# Calculated transverse speed of sound and Young's modulus of crystals that contain niobium

The following entries cover 17 crystals that contain niobium. Their transverse speed of sound and Young's modulus are calculated values, obtained with r2SCAN in the unnamed plane-wave code.

```
crystal          structure  transverse speed of sound (km/s)  Young's modulus (GPa)
TiNbC2            I4_1/amd                               5.9                  525.4
TiNbC2              P4/mmm                               5.9                  523.4
Ti2NbCN2              P3m1                               5.6                  477.0
HfNbV2N4             P-6m2                               4.5                  464.3
HfNbCN              P4/mmm                               4.2                  464.2
Ti3NbN4             P4/mmm                               5.5                  458.3
NbIrRu2             P4/mmm                               3.4                  407.9
NbSi2               I4/mmm                               5.0                  334.6
NbMo2               I4/mmm                               3.3                  268.4
TaNbW2                Cmm2                               2.4                  235.0
NbRu4Mo               C2/m                               2.7                  225.9
Nb5VNi2              P-4m2                               3.2                  220.6
Nb6BiSb               Pm-3                               2.8                  204.7
YNbO4                 P2_1                               3.7                  197.9
Nb5Cr4W             P4/mmm                               2.5                  157.8
LaNbO4                P2/c                               3.1                  151.0
NbPbO3    cubic perovskite                               2.2                  116.7
```

In this table the highest Young's modulus belongs to TiNbC2 (I4_1/amd) (525.4 GPa) and the lowest to NbPbO3 (116.7 GPa). There is a general tendency for the transverse speed of sound to be higher in crystals with a higher Young's modulus. Compared with YNbO4, TaNbW2 has the higher Young's modulus (235.0 GPa against 197.9 GPa) and yet the lower transverse speed of sound (2.4 km/s against 3.7 km/s). HfNbV2N4 and Ti3NbN4 also depart from the tendency: HfNbV2N4 has the higher Young's modulus (464.3 GPa against 458.3 GPa), yet its transverse speed of sound of 4.5 km/s is lower than the 5.5 km/s of Ti3NbN4. Among the entries, 4 crystals contain carbon. Their mean Young's modulus is 497.5 GPa, while that of the others is 264.9 GPa.

It should be borne in mind that calculations of this sort cannot establish whether all of these crystals can be made. Some exist only on paper.